**Gap between filled and empty levels and maximum atomic spin moment of point defects in crystals that contain tin**

The table that follows gathers 10 point defects in crystals that contain tin together with their gap between filled and empty levels and maximum atomic spin moment. The values are not measured but calculated, with HSE06 as implemented in VASP. The geometries come from an earlier relaxation with PBE+D3(BJ).

| crystal | crystal structure | defect | gap between filled and empty levels (eV) | max. spin moment of an atom (μB) |
|---|---|---|---|---|
| TiSnSeS3 | P3m1 | S vacancy (site 2 of 3), cell of 23 atoms | 0.81 | 0.64 |
| SnS2 | CdI2 type | Sn vacancy, cell of 26 atoms | 1.49 | 0.32 |
| ZrSnS4 | P3m1 | 2.78% Sb | 0.39 | 0.28 |
| Sn4SeS7 | Pm | As-doped, cell of 24 atoms | 0.00 | 0.28 |
| SnSeS | P3m1 | 16.7% P, +0.75% biaxial strain in the (0001) plane | 0.30 | 0.26 |
| Sn2SeS3 | P3m1 | P-doped, cell of 24 atoms | 0.03 | 0.24 |
| Sn3Se2S4 | P-3m1 | P-doped, cell of 36 atoms | 0.00 | 0.23 |
| Sn3SeS5 | P3m1 | P-doped, cell of 36 atoms | 0.00 | 0.23 |
| ZrSn2Se5S | P3m1 | In-doped, cell of 36 atoms | 0.00 | 0.13 |
| GeSnS4 | P3m1 | In-doped, cell of 24 atoms | 0.00 | 0.12 |

Among the crystals that contain selenium, of which there are 7, the gap between filled and empty levels averages 0.16 eV, while among the rest it averages 0.63 eV. A larger maximum atomic spin moment goes, in most cases, with a larger gap between filled and empty levels. A counterexample: As-doped Sn4SeS7 (maximum atomic spin moment 0.28 μB, gap between filled and empty levels 0.00 eV) and P-doped Sn2SeS3 (maximum atomic spin moment 0.24 μB, gap between filled and empty levels 0.03 eV). The maximum atomic spin moment of As-doped Sn4SeS7 is larger, yet its gap between filled and empty levels is smaller.